Calculated minimum direct gap, mean nearest-neighbour distance and density of crystals that contain sulfur

For 11 crystals that contain sulfur, the minimum direct gap, mean nearest-neighbour distance and density were calculated with r2SCAN+rVV10 using the unnamed plane-wave code. The results are collected in the following table.

```
crystal      structure  minimum direct gap (eV)  mean nearest-neighbour distance (Å)  density (g/cm³)
Bi2SO2            Pnnm                    1.552                                2.397            9.091
Bi4Te4SeS         P2/m                    0.554                                3.033            7.459
HfSeS             C2/m                    1.103                                2.579            6.714
PbSO4           Pmn2_1                    4.729                                1.632            5.792
BiSbS3              Cm                    1.209                                2.540            5.508
Ge2SnSe3S3        P31m                    1.157                                2.497            4.878
TiSnSe2S2         P3m1                    0.490                                2.546            4.715
Ga2SeS           P-3m1                    1.789                                2.394            4.510
MgNb2S4           Pnnm                    1.125                                2.482            4.486
ZnS               Cmcm                    2.674                                2.418            4.406
Sc2Ge2Se2S3       P3m1                    1.014                                2.632            4.170
```

The minimum direct gap and the mean nearest-neighbour distance tend to move in opposite directions: where the minimum direct gap is larger, the mean nearest-neighbour distance is mostly smaller. The tendency does not hold for BiSbS3 and MgNb2S4. Although the minimum direct gap of BiSbS3 is larger (1.209 eV, compared with 1.125 eV), its mean nearest-neighbour distance of 2.540 Å is larger than the 2.482 Å of MgNb2S4. Bi4Te4SeS shows the largest mean nearest-neighbour distance, 3.033 Å, whereas PbSO4 shows the smallest, 1.632 Å.